## Calculated lattice parameters a of crystals of the CsCl type

In this table you will find 10 crystals of the CsCl type. I computed their lattice parameters a with CHGNet 0.3.0, running the chgnet package. The mean atomic mass in the table is not a result of the calculations. It follows directly from the formula.

```json
[
  {"crystal": "CoMo", "mean atomic mass (u)": 77, "a (Å)": 2.99},
  {"crystal": "LiPd", "mean atomic mass (u)": 57, "a (Å)": 3.00},
  {"crystal": "ZrRh", "mean atomic mass (u)": 97, "a (Å)": 3.31},
  {"crystal": "NbW", "mean atomic mass (u)": 138, "a (Å)": 3.25},
  {"crystal": "ZrAl", "mean atomic mass (u)": 59, "a (Å)": 3.39},
  {"crystal": "LiMg", "mean atomic mass (u)": 16, "a (Å)": 3.44},
  {"crystal": "ScPt", "mean atomic mass (u)": 120, "a (Å)": 3.31},
  {"crystal": "TiRh", "mean atomic mass (u)": 75, "a (Å)": 3.11},
  {"crystal": "CoPd", "mean atomic mass (u)": 83, "a (Å)": 2.98},
  {"crystal": "MgAu", "mean atomic mass (u)": 111, "a (Å)": 3.31}
]
```

Here lattice parameter a and mean atomic mass do not follow each other in any obvious way. I find the largest lattice parameter a for LiMg, at 3.44 Å, and the smallest for CoPd, at 2.98 Å.